The calculations covered 13 crystals that contain yttrium. They were done in MACE with MACE-MPA-0. The table records the bulk modulus, Poisson's ratio and Young's modulus for each.

<table>
<tr><th>crystal</th><th>bulk modulus (GPa)</th><th>Poisson's ratio</th><th>Young's modulus (GPa)</th></tr>
<tr><td>Y4Sc2AlInN8 (P1)</td><td>147</td><td>0.2307</td><td>237.6</td></tr>
<tr><td>YScIn2N4 (R3m)</td><td>161</td><td>0.2581</td><td>233.6</td></tr>
<tr><td>YScAl2N4 (P1)</td><td>116</td><td>0.1917</td><td>214.0</td></tr>
<tr><td>YTaSiGe (Pmc2_1)</td><td>136</td><td>0.2743</td><td>184.4</td></tr>
<tr><td>YAlN2 (P-6m2)</td><td>131</td><td>0.3143</td><td>146.3</td></tr>
<tr><td>La3YTa2Nb2O16 (C2)</td><td>121</td><td>0.3167</td><td>133.3</td></tr>
<tr><td>YSc2AlO6 (P-6m2)</td><td>143</td><td>0.3509</td><td>128.3</td></tr>
<tr><td>Y2ScCu3O6 (C2/m)</td><td>118</td><td>0.3514</td><td>105.2</td></tr>
<tr><td>Y5ScAs3Te3 (Cm)</td><td>67</td><td>0.2469</td><td>101.5</td></tr>
<tr><td>LuY3Zr4Hf8 (P-6m2)</td><td>80</td><td>0.2915</td><td>99.7</td></tr>
<tr><td>YGaN2 (P3m1)</td><td>96</td><td>0.3365</td><td>94.3</td></tr>
<tr><td>YPdBi (half-Heusler)</td><td>75</td><td>0.3193</td><td>81.6</td></tr>
<tr><td>La5YO9 (P3m1)</td><td>110</td><td>0.3828</td><td>77.5</td></tr>
</table>

Poisson's ratio and Young's modulus tended to move in opposite directions. A higher Poisson's ratio usually came with a lower Young's modulus. Compare YAlN2 with Y5ScAs3Te3. The Poisson's ratio of YAlN2 was 0.3143, that of Y5ScAs3Te3 was 0.2469. The Young's modulus came to 146.3 GPa and 101.5 GPa. So the Young's modulus of YAlN2 was higher, against the tendency. A similar Poisson's ratio did not mean a similar Young's modulus. YAlN2 and YPdBi had Poisson's ratio values of 0.3143 and 0.3193, but Young's modulus values of 146.3 GPa and 81.6 GPa.